The table lists the distance to the site's neighbours and change in volume per atom of 11 point defects in crystals that contain selenium. All values were calculated with r2SCAN in the unnamed code.

```
crystal	crystal structure	defect	mean distance to neighbours (Å)	change in volume (%)
PbSe	rock salt	Pd-doped, cell of 32 atoms	2.866	-3.15
ZnCd5SeS5	P3m1	Cu-doped, cell of 48 atoms	2.330	-1.61
InAgSe2	R-3m	Al-doped, cell of 28 atoms	2.617	-1.46
PbSe2	I4/mcm	P-doped, cell of 24 atoms	2.266	-0.71
CdPbSeS	R3m	In-doped, cell of 28 atoms	2.721	-0.65
InCdAgSe3	Cm	Al-doped, cell of 36 atoms	2.431	-0.53
Zn6Se5S	P3m1	P-doped, cell of 48 atoms	2.325	0.04
InCuSe2	I-42d	12.5% Sn, +1.5% biaxial strain in the (001) plane	2.731	0.66
CuRh2Se4	spinel	Bi-doped, cell of 28 atoms	2.658	1.24
Cu2ZnSnSe4	I-4	Ge-doped, cell of 32 atoms	2.698	3.62
Ga2HgSe4	I-4	25% Bi	2.781	8.11
```

Of all entries, Pd-doped PbSe shows the largest distance to the site's neighbours, 2.866 Å. At the other end is P-doped PbSe2, with 2.266 Å. Plotted against the distance to the site's neighbours, the change in volume per atom shows no clear pattern. Split the table by whether the crystals contain zinc. The 3 that do have a mean distance to the site's neighbours of 2.451 Å. The others have 2.634 Å.